Calculated formation energy and volume per atom for crystals that contain gallium

The workflow computed formation energy and volume per atom for 10 crystals that contain gallium. It used PBEsol as the method and the unnamed code as the program. The results are collected in the following table.

| crystal | structure | formation energy (eV/atom) | volume per atom (Å³) |
|---|---|---|---|
| SrAlGaSe4 | P4/nbm | -1.148 | 25.963 |
| Ga3Sb2P | P3m1 | -0.149 | 25.636 |
| Ga4InAs5 | R3m | -0.272 | 23.745 |
| Ga4SbAs2P | Cm | -0.254 | 23.383 |
| Ga7InSe8 | P-42m | -0.390 | 22.748 |
| GaIn | CsCl type | 0.052 | 21.972 |
| LiGaS2 | Amm2 | -0.953 | 18.682 |
| Ga4Ru3 | C2/m | -0.040 | 16.168 |
| GaCu4Ag2Sn | Amm2 | 0.001 | 14.481 |
| LuScGa6N8 | C2/m | -0.543 | 10.269 |

The largest volume per atom in the table is that of SrAlGaSe4, 25.963 Å³. The smallest is that of LuScGa6N8, 10.269 Å³. The formation energy does not follow the volume per atom in any clear way here. For SrAlGaSe4 the volume per atom is 25.963 Å³, and for Ga3Sb2P it is 25.636 Å³. These are close. The formation energy is -1.148 eV/atom and -0.149 eV/atom, which is a clear difference.